# Crystals of space group Amm2: density of states near the Fermi level and mean nearest-neighbour distance

This entry covers 10 crystals of space group Amm2. Their density of states near the Fermi level and mean nearest-neighbour distance were calculated with PBE, using VASP. The mean atomic mass is not a calculated result. It follows from the formula.

| crystal | DOS within 0.2 eV of the Fermi level (states/eV per atom) | mean nearest-neighbour distance (Å) | mean atomic mass (u) |
|---|---|---|---|
| LiGe2C4 | 0.303 | 1.714 | 29 |
| BaCaCu2O4 | 0.191 | 2.058 | 46 |
| AlB3Sb2P2 | 0.158 | 2.136 | 46 |
| TaNb4CN4 | 0.334 | 2.230 | 62 |
| Ni3Pd2PtSi3 | 0.253 | 2.374 | 74 |
| Ti2TaCo3Ge3 | 0.749 | 2.468 | 75 |
| ZrHf3As3C | 0.377 | 2.487 | 108 |
| Nb3Zn4W3 | 0.395 | 2.499 | 109 |
| Ta2Co3Mo3 | 1.271 | 2.582 | 103 |
| MnFeNi3Pd3 | 0.701 | 2.587 | 76 |

Of all entries, Ta2Co3Mo3 shows the highest density of states near the Fermi level (1.271 states/eV per atom). The lowest density of states near the Fermi level belongs to AlB3Sb2P2 (0.158 states/eV per atom). The mean nearest-neighbour distance and the density of states near the Fermi level tend to rise together. Some crystals do not follow this.

AlB3Sb2P2 and LiGe2C4 do not fit the tendency. The mean nearest-neighbour distance is 2.136 Å for AlB3Sb2P2 and 1.714 Å for LiGe2C4. The density of states near the Fermi level is 0.158 states/eV per atom for AlB3Sb2P2 and 0.303 states/eV per atom for LiGe2C4, so the density of states near the Fermi level of AlB3Sb2P2 is lower. The 3 crystals that contain tantalum have a mean density of states near the Fermi level of 0.785 states/eV per atom. The others have a mean of 0.340 states/eV per atom. Ta2Co3Mo3 and MnFeNi3Pd3 match closely in mean nearest-neighbour distance (2.582 Å, 2.587 Å). Their density of states near the Fermi level values of 1.271 states/eV per atom and 0.701 states/eV per atom do not.